The table below lists the band gap, Debye temperature and longitudinal speed of sound of 9 crystals of space group Pmm2 that contain phosphorus. I calculated all values with PBE in GPAW.

| crystal | band gap (eV) | elastic Debye temperature (K) | longitudinal speed of sound (km/s) |
|---|---|---|---|
| AlGaBiP | 0.00 | 262.13 | 4.2 |
| ZnSnAsP | 0.00 | 301.62 | 4.6 |
| CaCdPCl | 0.00 | 278.02 | 4.3 |
| SrCdPCl | 0.00 | 173.39 | 3.3 |
| AlGaSbP | 0.27 | 336.15 | 5.2 |
| Ga4As3P | 0.43 | 343.45 | 5.1 |
| Al2In2SbAsP2 | 0.54 | 305.06 | 4.9 |
| Al2In2As3P | 0.70 | 310.85 | 4.9 |
| Al4As3P | 1.35 | 412.91 | 6.2 |

Crystals with a larger band gap mostly have a higher Debye temperature as well. Not every pair fits. The Debye temperature of Al2In2SbAsP2 is lower than that of AlGaSbP (305.06 K against 336.15 K), although the band gap of Al2In2SbAsP2 is larger (0.54 eV against 0.27 eV). Averaged over the 5 crystals that contain arsenic, the band gap is 0.60 eV, against 0.07 eV for the rest.

As is usual for PBE, the calculated band gaps tend to be smaller than the measured ones.